## Films that contain zinc compared by surface energy, density of states near the Fermi level and band gap

For 10 films that contain zinc, the surface energy, density of states near the Fermi level and band gap were calculated with PBEsol, using GPAW. The results are collected in the table that follows.

| crystal | crystal structure | film | surface energy (J/m²) | DOS within 0.2 eV of the Fermi level (states/eV per atom) | band gap (eV) |
|---|---|---|---|---|---|
| ZnPt3(111) | Cu3Au type | 8.9 Å | 1.7 | 0.97 | 0.000 |
| TiZn3(111) | Cu3Au type | 11.1 Å | 1.6 | 0.82 | 0.000 |
| V2ZnAl(110) | P4/mmm | 9.1 Å | 2.1 | 0.80 | 0.000 |
| Hf2ZnRe(110) | Heusler | 6.9 Å | 2.1 | 0.70 | 0.000 |
| MnZn2Au(110) | P4/mmm | 3.9 Å | 1.4 | 0.66 | 0.000 |
| ZnGaNi2(110) | P4/mmm | 6.1 Å | 1.5 | 0.51 | 0.000 |
| ZnNiSn2(11-20) | P-3m1 | 8.3 Å | 1.0 | 0.49 | 0.000 |
| ZnCu2Hg(110) | Pmmm | 4.3 Å | 1.0 | 0.44 | 0.000 |
| ZnAl2(10-10) | CdI2 type | 14.5 Å | 1.0 | 0.33 | 0.000 |
| MgZn2(001) | C2/c | 9.7 Å | 0.6 | 0.28 | 0.000 |

Read row by row, the table suggests that the density of states near the Fermi level mostly follows the surface energy upward. One departure from the rule concerns Hf2ZnRe(110) and TiZn3(111). Although Hf2ZnRe(110) has the higher surface energy (2.1 J/m², compared with 1.6 J/m²), its density of states near the Fermi level of 0.70 states/eV per atom is lower than the 0.82 states/eV per atom of TiZn3(111).